**Table of effective electron mass, density and lattice parameter a for crystals of space group Im-3m that contain oxygen**

The effective electron mass, density and lattice parameter a were calculated for 6 crystals of space group Im-3m that contain oxygen. The method is r2SCAN. The program is the unnamed code.

```
crystal	electron mass (mₑ)	density (g/cm³)	a (Å)
Ba3CaTi4O12	0.62	5.6	7.920
BaCa3Ti4O12	0.60	4.5	7.777
La3YAl4O12	0.54	6.3	7.522
La3LuAl4O12	0.54	7.0	7.510
LaY3Al4O12	0.50	5.7	7.417
LaLu3Al4O12	0.49	8.0	7.377
```

The effective electron mass and the lattice parameter a tend to rise together. A larger effective electron mass mostly goes with a larger lattice parameter a. The largest value of the lattice parameter a is 7.920 Å, for Ba3CaTi4O12. The smallest is 7.377 Å, for LaLu3Al4O12.